## Survey of Young's modulus and maximum zone-centre phonon frequency without LO shift across crystals of space group Pmmm

Calculations with SevenNet-l3i5 in SevenNet give the Young's modulus and maximum zone-centre phonon frequency without LO shift of 12 crystals of space group Pmmm. The table collects the results.

| crystal | Young's modulus (GPa) | max. phonon at Γ, no LO shift (cm⁻¹) |
|---|---|---|
| Cd3CS | 31 | 653.17 |
| Pd2Pt2GeSn | 67 | 210.53 |
| Zn4Cu2AuRh | 78 | 205.15 |
| FeNi2Pt | 167 | 220.56 |
| Fe2CoNi | 187 | 228.26 |
| Co2AgIr | 193 | 214.19 |
| MnFe2Pd5Pt4 | 203 | 230.42 |
| HfSi2PbO8 | 208 | 855.03 |
| CoNi2Pt | 213 | 250.42 |
| CoNiIrMo | 248 | 252.77 |
| HfTi2SiO8 | 265 | 862.74 |
| Zr2TiVC4 | 397 | 717.90 |

The Young's modulus spans a range from 31 GPa for Cd3CS to 397 GPa for Zr2TiVC4. Crystals with a higher Young's modulus tend to have a higher maximum zone-centre phonon frequency without LO shift as well. The rule is not strict. Co2AgIr is an exception. Its Young's modulus is higher than that of Cd3CS (193 GPa against 31 GPa). Yet its maximum zone-centre phonon frequency without LO shift, 214.19 cm⁻¹, is lower than that of Cd3CS, 653.17 cm⁻¹.